For 9 crystals that contain zinc, the mean nearest-neighbour distance and density were calculated with PET-MAD-S 1.6 using UPET. The values are given below. The mean atomic mass in the table is not a result of the calculations but follows directly from the formula.

```json
[
  {"crystal": "ZnCd5Te6", "structure": "C2/m", "mean nearest-neighbour distance (Å)": 2.84, "density (g/cm³)": 6.785, "mean atomic mass (u)": 116.1},
  {"crystal": "ZnIn2", "structure": "I4/mcm", "mean nearest-neighbour distance (Å)": 2.86, "density (g/cm³)": 7.470, "mean atomic mass (u)": 98.3},
  {"crystal": "ZnCdTeSe", "structure": "Cm", "mean nearest-neighbour distance (Å)": 2.57, "density (g/cm³)": 5.572, "mean atomic mass (u)": 96.1},
  {"crystal": "LaZn5", "structure": "P6/mmm", "mean nearest-neighbour distance (Å)": 2.70, "density (g/cm³)": 7.286, "mean atomic mass (u)": 77.6},
  {"crystal": "Mg2Zn3Se2S3", "structure": "R3m", "mean nearest-neighbour distance (Å)": 2.40, "density (g/cm³)": 3.749, "mean atomic mass (u)": 49.9},
  {"crystal": "ZrZnN2", "structure": "Ima2", "mean nearest-neighbour distance (Å)": 1.96, "density (g/cm³)": 4.299, "mean atomic mass (u)": 46.2},
  {"crystal": "MgZn3Cd2O6", "structure": "C222", "mean nearest-neighbour distance (Å)": 2.01, "density (g/cm³)": 5.707, "mean atomic mass (u)": 45.1},
  {"crystal": "Mg3ZnSeS3", "structure": "Pmm2", "mean nearest-neighbour distance (Å)": 2.42, "density (g/cm³)": 2.867, "mean atomic mass (u)": 39.2},
  {"crystal": "Mg2ZnO3", "structure": "Immm", "mean nearest-neighbour distance (Å)": 2.10, "density (g/cm³)": 4.754, "mean atomic mass (u)": 27.0}
]
```

Mean atomic mass and mean nearest-neighbour distance follow each other loosely: the crystals with a higher mean atomic mass are mostly those with a larger mean nearest-neighbour distance. Exceptions exist, such as ZrZnN2 compared with Mg3ZnSeS3. The mean atomic mass of ZrZnN2 (46.2 u) is higher than that of Mg3ZnSeS3 (39.2 u), but its mean nearest-neighbour distance (1.96 Å) is smaller than 2.42 Å. In terms of mean nearest-neighbour distance, ZnIn2 comes out on top with 2.86 Å, and ZrZnN2 at the bottom with 1.96 Å.